### Point defects in crystals that contain germanium and their calculated distance to the site's neighbours, change in volume per atom and substitution energy

The following table gives distance to the site's neighbours, change in volume per atom and substitution energy for 12 point defects in crystals that contain germanium. The values were obtained from PBE calculations performed with the unnamed plane-wave code.

```
crystal     crystal structure                                                               defect  mean distance to neighbours (Å)  change in volume (%)  substitution energy (eV)
YAuGe                  P6_3mc                                           Lu-doped, cell of 24 atoms                           3.2299                  -0.5                       0.3
GeSnSb2Te5                 Cm                                           Br-doped, cell of 36 atoms                           3.1667                   0.1                      -0.8
Nb3Ge                   Pm-3n                                           Zr-doped, cell of 32 atoms                           3.0378                   0.8                       0.2
Ti2SiGe                  Pmmm  Ga-doped, −1.2% biaxial strain in the (100) plane, cell of 32 atoms                           2.7811                   0.2                       0.1
Ti2Si3Ge                   C2                                           Zr-doped, cell of 36 atoms                           2.7750                   1.5                       0.1
La3ScGe3                P-6m2                                           Zr-doped, cell of 28 atoms                           2.7012                  -0.2                       0.8
Si2Ge                      Cm                                           In-doped, cell of 24 atoms                           2.5689                   2.6                       1.1
Si7Ge                      Pm                                           Ga-doped, cell of 32 atoms                           2.4263                   0.4                       0.5
HfGeO4                 I4_1/a                                           Sc-doped, cell of 24 atoms                           2.2413                   0.3                       2.6
Si5Ge4Sn                 Imm2                                            C-doped, cell of 50 atoms                           2.0946                  -2.4                       2.1
GeSnO4                   Cmmm                                           Sb-doped, cell of 24 atoms                           2.0603                   5.1                       1.2
Si3GeO8                  P2/m                                           Ga-doped, cell of 48 atoms                           1.9479                   1.8                       4.0
```

- The highest substitution energy in the table belongs to Ga-doped Si3GeO8 (4.0 eV). The lowest belongs to Br-doped GeSnSb2Te5 (-0.8 eV).
- In general, the substitution energy is lower where the distance to the site's neighbours is larger, although the trend is not strict.
- The tendency does not hold for Lu-doped YAuGe compared with Ga-doped Ti2SiGe. Although the distance to the site's neighbours of Lu-doped YAuGe is larger, 3.2299 Å as opposed to 2.7811 Å, its substitution energy of 0.3 eV is higher than the 0.1 eV of Ga-doped Ti2SiGe.
- Sc-doped HfGeO4 and Sb-doped GeSnO4 also do not follow the trend. The distance to the site's neighbours is larger for Sc-doped HfGeO4 (2.2413 Å) than for Sb-doped GeSnO4 (2.0603 Å), while the substitution energy of Sc-doped HfGeO4 (2.6 eV) is higher than that of Sb-doped GeSnO4 (1.2 eV).
- A mean substitution energy of 2.6 eV is found for the 3 entries that contain oxygen, as against 0.5 eV for the others.

The defect energies refer to neutral defects and to atoms exchanged with the pure elements.